## Computed density of states near the Fermi level and work function of films that contain nitrogen

Listed below are 13 films that contain nitrogen. For each, the density of states near the Fermi level and work function were calculated with WC, using SIESTA 5.4.2. Atomic positions and cells were relaxed beforehand with PBEsol.

| crystal | crystal structure | film | DOS within 0.2 eV of the Fermi level (states/eV per atom) | work function (eV) |
|---|---|---|---|---|
| CaMgTa2N4(110) | – | 9 Å, Ca at the surface | 0.30 | 0.595 |
| ZrN(001) | rock salt | 6.8 Å | 0.30 | 2.208 |
| HfTi2N3(110) | I4/mmm | 8.7 Å | 0.46 | 2.342 |
| TiN(110) | rock salt | 10.4 Å | 0.44 | 2.864 |
| Zr4CN(100) | Cmmm | 7.6 Å | 0.75 | 2.954 |
| Zr2HfN3(10-10) | P-3m1 | 5.5 Å | 0.48 | 3.353 |
| TaWN2(100) | Pmn2_1 | 9.2 Å | 0.39 | 3.660 |
| Mo2N(10-11) | R-3m | 12.3 Å | 0.61 | 3.684 |
| VN(11-20) | WC type | 6.8 Å | 0.66 | 3.846 |
| TaNbN2(10-10) | P-3m1 | 7.5 Å | 0.46 | 4.026 |
| TaN(11-20) | WC type | 7.3 Å | 0.52 | 4.083 |
| Ta3CN2(010) | Amm2 | 4.6 Å | 1.00 | 4.141 |
| Ru2N(11-20) | R-3m | 6.8 Å | 1.11 | 4.421 |

The work function is almost equal for TaN(11-20) (4.083 eV) and Ta3CN2(010) (4.141 eV). The density of states near the Fermi level is 0.52 states/eV per atom for TaN(11-20) and 1.00 states/eV per atom for Ta3CN2(010). The density of states near the Fermi level mostly rises with the work function. Crystals with a larger work function usually show a higher density of states near the Fermi level. TaNbN2(10-10) and Zr4CN(100) form an exception. The work function of TaNbN2(10-10) is 4.026 eV, against 2.954 eV for Zr4CN(100). The density of states near the Fermi level of TaNbN2(10-10) is 0.46 states/eV per atom, which is lower than the 0.75 states/eV per atom of Zr4CN(100).